Young's modulus and Poisson's ratio of crystals that contain cadmium

The table covers 6 crystals that contain cadmium. Each row gives the Young's modulus and Poisson's ratio as calculated with MACE-MPA-0 in MACE.

| crystal | structure | Young's modulus (GPa) | Poisson's ratio |
|---|---|---|---|
| MgZn3Cd2O6 | Cm | 83 | 0.371 |
| Mg2Zn5CdO8 | P1 | 97 | 0.360 |
| CdBi2O6 | Pmn2_1 | 117 | 0.278 |
| Mn2CdTe3 | P-6m2 | 34 | 0.364 |
| Mn2CdFe4Sn | R-3m | 107 | 0.349 |
| CdHgSeS | Pmm2 | 36 | 0.363 |

The Poisson's ratio and the Young's modulus tend to move in opposite directions in this table. MgZn3Cd2O6 has a higher Poisson's ratio than Mn2CdTe3 (0.371 vs. 0.364), yet the Young's modulus of MgZn3Cd2O6 is higher: 83 GPa vs. 34 GPa.

Mn2CdTe3 sits at the low end with a Young's modulus of 34 GPa, and CdBi2O6 at the high end with 117 GPa. Split the table into the 3 crystals that contain oxygen and the others: the mean Young's modulus is 99 GPa for the first group and 59 GPa for the second.